Results for crystals of space group P6_3/mmc: basal-plane thermal expansion coefficient at 300 K and longitudinal speed of sound

For 17 crystals of space group P6_3/mmc, the basal-plane thermal expansion coefficient at 300 K and longitudinal speed of sound were calculated with PBEsol using VASP and are given below.

```json
[
  {"crystal": "MoC", "basal-plane thermal expansion coefficient at 300 K (×10⁻⁶/K)": 2.85, "longitudinal speed of sound (km/s)": 7.3},
  {"crystal": "Sn", "basal-plane thermal expansion coefficient at 300 K (×10⁻⁶/K)": 4.12, "longitudinal speed of sound (km/s)": 3.6},
  {"crystal": "InCuO2", "basal-plane thermal expansion coefficient at 300 K (×10⁻⁶/K)": 4.51, "longitudinal speed of sound (km/s)": 5.4},
  {"crystal": "TiN", "basal-plane thermal expansion coefficient at 300 K (×10⁻⁶/K)": 4.84, "longitudinal speed of sound (km/s)": 9.0},
  {"crystal": "AlInO3", "basal-plane thermal expansion coefficient at 300 K (×10⁻⁶/K)": 6.78, "longitudinal speed of sound (km/s)": 7.4},
  {"crystal": "InAuO2", "basal-plane thermal expansion coefficient at 300 K (×10⁻⁶/K)": 7.01, "longitudinal speed of sound (km/s)": 4.3},
  {"crystal": "Rh", "basal-plane thermal expansion coefficient at 300 K (×10⁻⁶/K)": 7.37, "longitudinal speed of sound (km/s)": 6.3},
  {"crystal": "Ti2Sn", "basal-plane thermal expansion coefficient at 300 K (×10⁻⁶/K)": 8.79, "longitudinal speed of sound (km/s)": 5.6},
  {"crystal": "KAuTe", "basal-plane thermal expansion coefficient at 300 K (×10⁻⁶/K)": 9.07, "longitudinal speed of sound (km/s)": 2.9},
  {"crystal": "RbAuTe", "basal-plane thermal expansion coefficient at 300 K (×10⁻⁶/K)": 9.64, "longitudinal speed of sound (km/s)": 2.7},
  {"crystal": "BaAgAs", "basal-plane thermal expansion coefficient at 300 K (×10⁻⁶/K)": 13.52, "longitudinal speed of sound (km/s)": 3.8},
  {"crystal": "BaAgBi", "basal-plane thermal expansion coefficient at 300 K (×10⁻⁶/K)": 14.77, "longitudinal speed of sound (km/s)": 3.0},
  {"crystal": "SrLiP", "basal-plane thermal expansion coefficient at 300 K (×10⁻⁶/K)": 18.79, "longitudinal speed of sound (km/s)": 5.6},
  {"crystal": "Li3Sb", "basal-plane thermal expansion coefficient at 300 K (×10⁻⁶/K)": 20.90, "longitudinal speed of sound (km/s)": 4.5},
  {"crystal": "Li3P", "basal-plane thermal expansion coefficient at 300 K (×10⁻⁶/K)": 23.56, "longitudinal speed of sound (km/s)": 7.7},
  {"crystal": "Li3As", "basal-plane thermal expansion coefficient at 300 K (×10⁻⁶/K)": 24.61, "longitudinal speed of sound (km/s)": 5.6},
  {"crystal": "LiO", "basal-plane thermal expansion coefficient at 300 K (×10⁻⁶/K)": 26.02, "longitudinal speed of sound (km/s)": 7.9}
]
```

The data give no clear link between the basal-plane thermal expansion coefficient at 300 K and the longitudinal speed of sound.